**Calculated values of minimum direct gap, volume per atom, effective hole mass and effective electron mass for crystals that contain indium**

We calculated the minimum direct gap, volume per atom, effective hole mass and effective electron mass of 7 crystals that contain indium with PBEsol as implemented in VASP, and the values are collected in the table. The calculations say nothing about whether each of these crystals can be prepared. Some have only been proposed in theory.

| crystal | minimum direct gap (eV) | volume per atom (Å³) | hole mass (mₑ) | electron mass (mₑ) |
|---|---|---|---|---|
| Al3In5N8 (P3m1) | 0.498 | 13.6 | 0.314 | 0.093 |
| Al2InSbAs2 (I-4m2) | 0.618 | 26.7 | 0.127 | 0.067 |
| GaInCdSe4 (P222) | 0.839 | 26.9 | 0.253 | 0.117 |
| YAlIn2N4 (C2/m) | 1.403 | 12.0 | 0.446 | 0.144 |
| Y2AlIn2N5 (R-3m) | 1.619 | 12.4 | 0.622 | 0.378 |
| YInS2 (R3m) | 1.630 | 24.6 | 0.294 | 0.393 |
| YTaNbInO8 (P2) | 3.467 | 12.3 | 1.844 | 1.857 |

- The largest volume per atom in the set belonged to GaInCdSe4, at 26.9 Å³, while YAlIn2N4 had the smallest volume per atom, at 12.0 Å³.
- On the whole, the effective hole mass and the volume per atom moved in opposite directions: crystals whose effective hole mass was larger mostly had a smaller volume per atom.
- An exception was GaInCdSe4, whose effective hole mass of 0.253 mₑ exceeded the 0.127 mₑ of Al2InSbAs2, while its volume per atom of 26.9 Å³ was larger than the 26.7 Å³ of Al2InSbAs2.
- Averaged over the 3 crystals that contain nitrogen, the volume per atom was 12.7 Å³, whereas the average over the rest was 22.6 Å³.